We consider here 14 crystals that contain lead, whose mean nearest-neighbour distance and effective hole mass were computed with PBEsol in GPAW and are listed in the table that follows. The column giving the mean atomic mass is derived from the formula, not from the calculations.

\begin{tabular}{lrrr}
\hline
crystal & mean nearest-neighbour distance (Å) & hole mass (mₑ) & mean atomic mass (u) \\
\hline
Y2SnPbO6 (R32) & 2.097 & 2.655 & 60.0 \\
TiSnPb2O6 (R3m) & 2.068 & 0.739 & 67.7 \\
CaTiPb2O6 (P4mm) & 2.063 & 0.694 & 59.8 \\
HfSnPb2O6 (I4mm) & 2.137 & 0.661 & 80.8 \\
Zn5PbS6 (P3m1) & 2.358 & 0.535 & 60.5 \\
Rb2CdPbF6 (P4/mmm) & 2.420 & 0.425 & 60.5 \\
BePbSeS (P3m1) & 2.324 & 0.424 & 81.8 \\
CsRbPb2F6 (P4/mmm) & 2.568 & 0.344 & 74.7 \\
Rb2SnPbF6 (P4/mmm) & 2.532 & 0.263 & 61.1 \\
K2SnPbF6 (P4/mmm) & 2.517 & 0.262 & 51.8 \\
MgPbP2 (I-42d) & 2.555 & 0.161 & 73.4 \\
GePb2Te3 (P3m1) & 3.065 & 0.154 & 145.0 \\
RbPbI2Br (P4/mmm) & 3.273 & 0.112 & 125.3 \\
Cs2SnPbBr6 (Fm-3m) & 3.130 & 0.075 & 107.1 \\
\hline
\end{tabular}

Of the crystals in the table, Y2SnPbO6 has the largest effective hole mass, at 2.655 mₑ, and Cs2SnPbBr6 the smallest, at 0.075 mₑ. On the whole, crystals with a larger effective hole mass have a smaller mean nearest-neighbour distance, though the tendency is not without exceptions. Compare Y2SnPbO6 with CaTiPb2O6. With 2.655 mₑ against 0.694 mₑ, Y2SnPbO6 has a larger effective hole mass, yet its mean nearest-neighbour distance of 2.097 Å is larger than the 2.063 Å of CaTiPb2O6. Averaged over the 4 crystals that contain oxygen, the effective hole mass is 1.187 mₑ, compared with 0.276 mₑ for the others.